## Aluminium-doped crystals: distance to the site's neighbours, maximum gap near the Fermi level and substitution energy

This table gives the distance to the site's neighbours, maximum gap near the Fermi level and substitution energy of 10 aluminium-doped crystals. The values come from PBE calculations run in GPAW.

```
crystal    crystal structure                      defect  mean distance to neighbours (Å)  max. gap near the Fermi level (eV)  substitution energy (eV)
SiO2                  P3_121  Al-doped, cell of 27 atoms                           1.7545                               5.337                      2.21
BN                  wurtzite  Al-doped, cell of 48 atoms                           1.7809                               5.196                      2.23
SiC                   P6_3mc  Al-doped, cell of 48 atoms                           1.9882                               1.829                      1.62
HfGeSn2O8               Immm  Al-doped, cell of 24 atoms                           1.9820                               1.580                     -1.18
Zn6SeS5                 P3m1  Al-doped, cell of 36 atoms                           2.3168                               1.269                      0.95
ZnCd2S3                 P3m1  Al-doped, cell of 24 atoms                           2.3535                               1.046                      0.37
HfSiC2                  P3m1  Al-doped, cell of 32 atoms                           2.0883                               1.011                      0.93
MgZrN2                  R-3m  Al-doped, cell of 28 atoms                           2.1803                               0.965                      0.49
ZnCdSeS                 Pmm2  Al-doped, cell of 32 atoms                           2.3893                               0.917                      0.21
Si5Ge3                    Pm  Al-doped, cell of 32 atoms                           2.4601                               0.263                      0.57
```

In most cases, the crystal with the larger maximum gap near the Fermi level has the smaller distance to the site's neighbours. Some pairs break this pattern. Against the trend, the distance to the site's neighbours of Al-doped Zn6SeS5 is larger than that of Al-doped HfSiC2, at 2.3168 Å against 2.0883 Å. This holds although the maximum gap near the Fermi level of Al-doped Zn6SeS5 is larger, at 1.269 eV against 1.011 eV.

For the 3 crystals that contain sulfur, the distance to the site's neighbours averages 2.3532 Å. For all others it averages 2.0335 Å. Among these crystals, the distance to the site's neighbours is largest for Al-doped Si5Ge3 (2.4601 Å). It is smallest for Al-doped SiO2 (1.7545 Å).